The lattice parameter b and lattice parameter a of 6 crystals of space group Pmn2_1 are given in the table. All of them were obtained from calculations with PBEsol+D3 in GPAW.

| crystal | b (Å) | a (Å) |
|---|---|---|
| GaAlSb2 | 8.65 | 4.32 |
| GaAlAs2 | 8.00 | 4.00 |
| GaAlP2 | 7.71 | 3.86 |
| GaAlN2 | 6.31 | 3.15 |
| GaInN2 | 5.87 | 3.35 |
| InAlN2 | 5.82 | 3.28 |

The lattice parameter b and the lattice parameter a mostly move together in this table, with a larger lattice parameter b usually meaning a larger lattice parameter a. An example that does not fit is GaAlN2, whose lattice parameter b of 6.31 Å is larger than the 5.87 Å of GaInN2, while its lattice parameter a, at 3.15 Å, is smaller than the 3.35 Å of GaInN2. The lattice parameter a ranges from 3.15 Å for GaAlN2 up to 4.32 Å for GaAlSb2. The 3 crystals that contain nitrogen have a mean lattice parameter a of 3.26 Å, the others one of 4.06 Å.